Crystals of three elements: effective hole mass, effective electron mass, formation energy and volume per atom from calculation

This table reports the effective hole mass, effective electron mass, formation energy and volume per atom of 8 crystals of three elements, calculated with r2SCAN+rVV10 using VASP.

```
crystal   structure  hole mass (mₑ)  electron mass (mₑ)  formation energy (eV/atom)  volume per atom (Å³)
Sn2TeSe      Pmn2_1           0.192               0.208                      -0.359                 29.86
Sn2SeS       Pmc2_1           0.539               0.254                      -0.511                 25.99
GeSnS2       Pmc2_1           0.562               0.353                      -0.439                 22.63
W4TeS7          R3m           0.788               0.574                      -0.849                 19.39
SrSnO3       P6_3mc           1.875               0.361                      -2.282                 16.01
SrHfO3       P4/mbm           1.220               0.500                      -3.798                 13.53
CrSb2F12        P-1           2.556               1.011                      -2.574                 12.98
Hf3TiO8       Pm-3m           0.668               1.718                      -3.709                 10.25
```

Of all entries, Hf3TiO8 has the smallest volume per atom at 10.25 Å³, whereas Sn2TeSe reaches 29.86 Å³, the largest volume per atom listed. Crystals with a larger effective electron mass tend to have a smaller volume per atom. An exception is W4TeS7: its effective electron mass (0.574 mₑ) is larger than that of SrSnO3 (0.361 mₑ), yet its volume per atom, 19.39 Å³, is larger than that of SrSnO3 (16.01 Å³).